**The minimum direct gaps of crystals that contain bismuth**

We calculated the minimum direct gaps for 15 crystals that contain bismuth with HSE06@PBE in GPAW 26.7.0. The results are given in the table. The structures used here had first been relaxed with a different method, rev-vdW-DF2. The mean atomic mass needed no calculation of the kind described above, since it followed from the formula alone.

\begin{tabular}{lrrr}
\hline
crystal & structure & minimum direct gap (eV) & mean atomic mass (u) \\
\hline
BiI & C2/m & 0.958 & 168 \\
Bi2TeSe2 & R-3m & 0.992 & 141 \\
GeBi2Sb2Te7 & P-3m1 & 0.524 & 136 \\
BiTeCl & P6\_3mc & 1.735 & 124 \\
Ge2BiSbTe5 & P3m1 & 0.676 & 124 \\
BiSbTe2S & Cm & 0.870 & 124 \\
Bi2TeO2 & R3m & 0.708 & 116 \\
Bi2SeO2 & R3m & 1.728 & 106 \\
Ge2BiSbSe5 & P3m1 & 0.513 & 97 \\
TaPb2BiO6 & Pmm2 & 2.601 & 90 \\
GeBi3SbS7 & P3m1 & 0.968 & 87 \\
Ba2TaBiO6 & Pmm2 & 3.362 & 76 \\
Ge2BiSbS5 & P3m1 & 0.867 & 71 \\
InGe2BiS5 & P3m1 & 1.150 & 70 \\
GaGe2BiS5 & P3m1 & 0.955 & 65 \\
\hline
\end{tabular}

In this set, the minimum direct gap ranged from 0.513 eV for Ge2BiSbSe5 to 3.362 eV for Ba2TaBiO6. We found no clear connection between mean atomic mass and minimum direct gap among these crystals. Along the series Ge2BiSbS5 0.867 eV, Ge2BiSbSe5 0.513 eV, Ge2BiSbTe5 0.676 eV, where one element moved down its group, the minimum direct gap showed no steady trend.